Below are the mean nearest-neighbour distance and Poisson's ratio of 19 crystals that contain nitrogen. Every value was computed with PET-OMAD-S using UPET.

```
crystal             mean nearest-neighbour distance (Å)  Poisson's ratio
HfTi3CN3 (R3m)                                     2.14            0.228
Ti2Nb2C3N (I4/mmm)                                 2.16            0.244
LaSc6AlN8 (C2/m)                                   2.14            0.251
ZrNbN2 (Pmm2)                                      2.23            0.251
ZrHfN (Pmn2_1)                                     2.22            0.257
Hf2Ti2VN5 (R-3m)                                   2.14            0.261
ZnH4SeN2 (P2_1)                                    1.34            0.261
Zr3CN (R3m)                                        2.26            0.269
ZnSiN2 (P3m1)                                      1.78            0.279
VRuN (P4/nmm)                                      2.01            0.281
Ba3SrBr2N2 (Pm)                                    2.85            0.281
ZrN (NiAs type)                                    2.27            0.283
TiNb2N3 (P-3m1)                                    2.15            0.297
In4P3N (P-43m)                                     2.34            0.298
Al2GaIn3N6 (P31m)                                  1.96            0.307
Zn3MoN4 (Pmc2_1)                                   1.87            0.316
Sc2AlGaN4 (P3m1)                                   1.96            0.332
ScAlInN3 (Cm)                                      2.00            0.334
AlInSbN (P3m1)                                     2.16            0.394
```

Of all the entries, Ba3SrBr2N2 comes out with the largest mean nearest-neighbour distance (2.85 Å) and ZnH4SeN2 with the smallest mean nearest-neighbour distance (1.34 Å). Knowing the mean nearest-neighbour distance of a crystal in this table tells one little about its Poisson's ratio. The mean nearest-neighbour distance of HfTi3CN3 and of TiNb2N3 is nearly identical, at 2.14 Å and 2.15 Å, yet the Poisson's ratio is 0.228 for HfTi3CN3 and 0.297 for TiNb2N3.